Below are 17 crystals that contain rhenium. The columns give their formation energies. These values come from rev-vdW-DF2 calculations in Quantum ESPRESSO. The mean atomic mass does not come from the calculations. The formula fixes it.

```
crystal     structure  formation energy (eV/atom)  mean atomic mass (u)
ReWTe4          P-6m2                      0.0991                   147
ReW2MoTe8        Pmm2                     -0.0077                   139
PtReTe2Se2         Pm                     -0.0440                   132
ReMo3Te8         Imm2                     -0.1078                   125
ReWTeSe3         P3m1                     -0.1648                   122
PtReSe4          P2/m                     -0.1412                   116
ReTeS          P6_3mc                     -0.0646                   115
Pt3ReSe7S        P3m1                     -0.2957                   113
ReW2MoSe8        Pmm2                     -0.4766                   107
ReSnTe2S2        P3m1                     -0.0802                   104
ReWSe2S2        P-6m2                     -0.4867                    99
ReSn2Se3S3       P3m1                     -0.2823                    84
ZrReSe2S2       P-6m2                     -0.7405                    83
TaReS4          P-6m2                     -0.8226                    83
ReMoSeS3         Pmm2                     -0.6478                    76
ReW2MoS8        P-6m2                     -0.8382                    76
ReW2MoS8         Pmm2                     -0.8541                    76
```

The formation energy mostly grows with the mean atomic mass. A few crystals may break this pattern. ReWTeSe3 and ReSnTe2S2 go against this tendency. ReWTeSe3 has the higher mean atomic mass, 122 u against 104 u. Yet its formation energy is lower, -0.1648 eV/atom against -0.0802 eV/atom. A similar mean atomic mass does not mean a similar formation energy. ReSn2Se3S3 and ZrReSe2S2 show this. Their mean atomic masses are 84 u and 83 u, their formation energies -0.2823 eV/atom and -0.7405 eV/atom. The highest formation energy belongs to ReWTe4, with 0.0991 eV/atom. The lowest belongs to ReW2MoS8 (Pmm2), with -0.8541 eV/atom.